The table lists the maximum gap near the Fermi level and distance to the site's neighbours of 7 point defects in crystals that contain tin, calculated with r2SCAN in the unnamed plane-wave code.

| crystal | crystal structure | defect | max. gap near the Fermi level (eV) | mean distance to neighbours (Å) |
|---|---|---|---|---|
| Ge3Sn | P3m1 | Ga-doped, cell of 36 atoms | 0.217 | 2.4910 |
| Cu2ZnSnSe4 | I-4 | Mg-doped, cell of 40 atoms | 0.228 | 2.5560 |
| Cu2ZnSnS4 | Pmn2_1 | As-doped, cell of 32 atoms | 0.403 | 2.3997 |
| CdCu2SnSe4 | I-42m | Al-doped, cell of 32 atoms | 0.403 | 2.4118 |
| Cu4SnP10 | R3m | O-doped, cell of 30 atoms | 0.431 | 2.3751 |
| SrSnO3 | Imma | N-doped, cell of 40 atoms | 1.240 | 2.0940 |
| Ca2SnO4 | Pbam | C-doped, cell of 56 atoms | 1.662 | 2.1045 |

Ga-doped Ge3Sn shows the smallest maximum gap near the Fermi level, 0.217 eV, and C-doped Ca2SnO4 the largest, 1.662 eV. Crystals with a larger distance to the site's neighbours mostly have a smaller maximum gap near the Fermi level.

Mg-doped Cu2ZnSnSe4 breaks the pattern relative to Ga-doped Ge3Sn. Its distance to the site's neighbours is larger (2.5560 Å against 2.4910 Å), and still its maximum gap near the Fermi level is larger (0.228 eV against 0.217 eV). Averaged over the 4 crystals that contain copper, the maximum gap near the Fermi level is 0.366 eV. The remaining crystals average 1.040 eV.